Crystals of space group C2: mean nearest-neighbour distance and Poisson's ratio

The table below lists the mean nearest-neighbour distance and Poisson's ratio of 14 crystals of space group C2, as calculated with PBEsol in VASP 6.6.1.

| crystal | mean nearest-neighbour distance (Å) | Poisson's ratio |
|---|---|---|
| Si2GeSnO8 | 1.6681 | -0.016 |
| Ti2GeO6 | 1.7714 | 0.046 |
| BPS2O2 | 1.6462 | 0.164 |
| GeC3O8 | 1.4077 | 0.171 |
| MgZn3Si4O12 | 1.7013 | 0.250 |
| Si3Ge3N8 | 1.7633 | 0.273 |
| Cd2AsP3 | 2.3506 | 0.283 |
| Cd2Ge2AsP3 | 2.3990 | 0.287 |
| PdPtAs4 | 2.4217 | 0.287 |
| Al2BBiO6 | 1.6369 | 0.293 |
| Cd2As3P | 2.4372 | 0.295 |
| Cd2Si2SbAs3 | 2.4597 | 0.296 |
| In2Ag2TeSe3 | 2.6266 | 0.372 |
| BiSbTe2Se | 2.8260 | 0.378 |

As a rule, those crystals whose Poisson's ratio is higher also have a mean nearest-neighbour distance that is larger. Not every crystal fits. Al2BBiO6 has a higher Poisson's ratio than Ti2GeO6 (0.293 against 0.046), but a smaller mean nearest-neighbour distance (1.6369 Å against 1.7714 Å).

GeC3O8 and Si2GeSnO8 also run against the tendency: the Poisson's ratio is higher for GeC3O8, at 0.171 compared with -0.016, while the mean nearest-neighbour distance of GeC3O8, 1.4077 Å, is smaller than that of Si2GeSnO8, 1.6681 Å. The mean nearest-neighbour distance ranges from 1.4077 Å for GeC3O8 to 2.8260 Å for BiSbTe2Se.